Debye temperature, maximum zone-centre phonon frequency without LO shift, density and bulk modulus, crystals that contain aluminium

Calculated Debye temperature, maximum zone-centre phonon frequency without LO shift, density and bulk modulus for 6 crystals that contain aluminium. Method PBEsol, program VASP 6.6.1.

```
crystal,structure,elastic Debye temperature (K),"max. phonon at Γ, no LO shift (cm⁻¹)",density (g/cm³),bulk modulus (GPa)
AlGaIn3As5,R3m,270.7,354,5.21,60.25
AlNiCu,Pmmm,416.1,403,5.92,128.65
GaAlAs2,I-42d,353.2,358,4.48,70.89
Al4Bi3As,P-4m2,222.3,321,5.70,48.09
Nb3Al2W3,R32,388.4,324,11.44,216.14
Al3In2As5,R3m,307.0,370,4.56,64.78
```

Where the Debye temperature is higher, the bulk modulus is mostly higher too. AlNiCu and Nb3Al2W3 go against the trend. Debye temperature: 416.1 K and 388.4 K. Bulk modulus: 128.65 GPa and 216.14 GPa, so the bulk modulus of AlNiCu is lower. The highest Debye temperature belongs to AlNiCu (416.1 K) and the lowest to Al4Bi3As (222.3 K).